Table of density and lattice parameter a for crystals of space group R3 that contain platinum

For 9 crystals of space group R3 that contain platinum, density and lattice parameter a were calculated with PET-MAD-S 1.6 using UPET 0.3.1. The results are given below. The mean atomic mass is not a calculated result. It follows directly from the chemical formula.

| crystal | mean atomic mass (u) | density (g/cm³) | a (Å) |
|---|---|---|---|
| Pt4Bi7Sb | 197.1 | 12.8 | 9.482 |
| Na7Pt4Sb | 88.6 | 5.8 | 9.428 |
| Pt4Pb7Sb | 196.0 | 12.7 | 9.404 |
| PtBiSb | 175.3 | 11.9 | 9.390 |
| Al4Pt3Ir | 110.7 | 12.8 | 6.875 |
| Al4NiPt3 | 94.0 | 11.2 | 6.803 |
| Ga4Ni3Pt | 81.3 | 10.3 | 6.647 |
| Ni3PtSi4 | 60.4 | 8.3 | 6.624 |
| Co3PtSi3Ge | 66.1 | 9.3 | 6.386 |

- The largest value of lattice parameter a is found for Pt4Bi7Sb, the smallest for Co3PtSi3Ge. The two values are 9.482 Å and 6.386 Å.
- In general, where the mean atomic mass is higher, the lattice parameter a is larger too.
- PtBiSb and Na7Pt4Sb deviate from this tendency. PtBiSb has the higher mean atomic mass of the two (175.3 u against 88.6 u), yet its lattice parameter a is smaller than that of Na7Pt4Sb (9.390 Å against 9.428 Å).
- Mean lattice parameter a: 9.426 Å for the 4 crystals that contain antimony, 6.667 Å for the remaining crystals.